For 6 point defects in crystals that contain oxygen I ran B3LYP calculations in VASP 6.6.1 to get the maximum atomic spin moment and gap between filled and empty levels. The values are in the table. The crystal structures had been relaxed with PBEsol before these calculations.

```
crystal    crystal structure                        defect  max. spin moment of an atom (μB)  gap between filled and empty levels (eV)
ScInSi2O7                 C2                       14.3% N                             0.557                                     2.734
CdTiO3                   R-3                       16.7% N                             0.547                                     2.109
Al2O3                   R-3c  Al vacancy, cell of 39 atoms                             0.513                                     0.827
LaLuY2O6                P3m1    Mg-doped, cell of 40 atoms                             0.178                                     0.739
ScAl3O6                P-3m1  Sc vacancy, cell of 39 atoms                             0.391                                     0.000
GaInCu2O4              P-3m1  Ga vacancy, cell of 31 atoms                             0.248                                     0.000
```

Crystals with a larger gap between filled and empty levels mostly have a larger maximum atomic spin moment as well, though not in every case. Mg-doped LaLuY2O6 and the Sc vacancy in ScAl3O6 do not fit the trend: gap between filled and empty levels 0.739 eV against 0.000 eV, yet maximum atomic spin moment 0.178 μB against 0.391 μB, so the maximum atomic spin moment of Mg-doped LaLuY2O6 is smaller. I get the smallest maximum atomic spin moment for Mg-doped LaLuY2O6 (0.178 μB) and the largest maximum atomic spin moment for ScInSi2O7 with 14.3% N (0.557 μB).